## Density and volume per atom for a set of crystals that contain sodium

Calculations with PET-OMat-S in UPET 0.3.1 were performed for 10 crystals that contain sodium, and the resulting density and volume per atom are collected in the table below. The mean atomic mass in the table is not a result of the calculations but follows from the formula.

| crystal | density (g/cm³) | volume per atom (Å³) | mean atomic mass (u) |
|---|---|---|---|
| NaBiS2 (I4_1/amd) | 5.115 | 24.031 | 74.02 |
| NaYbSe2 (R-3m) | 5.825 | 25.230 | 88.50 |
| NaRhO2 (R-3m) | 5.890 | 11.128 | 39.47 |
| NaLiS2 (P3m1) | 1.980 | 19.714 | 23.51 |
| NaYZr2O6 (Amm2) | 4.540 | 14.277 | 39.03 |
| NaInSe2 (R-3m) | 4.917 | 24.971 | 73.94 |
| Na3BN2 (P2_1/c) | 2.118 | 14.083 | 17.97 |
| NaLiI6O16 (P-4) | 4.441 | 16.318 | 43.64 |
| Na3HF2 (C2/m) | 2.259 | 13.229 | 18.00 |
| NaAsSe2 (R-3m) | 4.482 | 23.699 | 63.96 |

As a rule, the crystals with the larger volume per atom are also those with the higher mean atomic mass. An exception is found in NaLiS2 and NaRhO2: NaLiS2 has the larger volume per atom of the two (19.714 Å³ against 11.128 Å³), yet its mean atomic mass is lower than that of NaRhO2 (23.51 u against 39.47 u).